Calculated with MACE-MPA-0 in MACE, the elastic constant C44 and elastic constant C12 of 16 crystals of space group P-6m2 are set out below.

```
crystal      C44 (GPa)  C12 (GPa)
TiCo2Pt2Ge        15.1        477
ZnGa2GeO6         43.1        218
Au2PtIr           17.0        189
CoRu7            163.1        186
MgHfIn2O6         50.8        183
In2CdSnO6         34.3        175
Co2NiRu           95.4        161
Ti12TlSnPb2        7.6        146
V2SiS2N2          50.6        133
Ti4AlAsC2        105.5        112
TaWSb2           128.5        103
Ca3ZnO4           58.0         83
BaPbP             14.6         66
InAg6Sn           19.7         54
Fe4Sb2TeSe        48.2         41
KSr2AsCl2          7.9         22
```

The values of elastic constant C12 span the interval between KSr2AsCl2, with 22 GPa, and TiCo2Pt2Ge, with 477 GPa. No clear pattern links the elastic constant C44 to the elastic constant C12 in these data. For the 3 crystals that contain cobalt, the elastic constant C12 averages 275 GPa. The remaining entries average 117 GPa.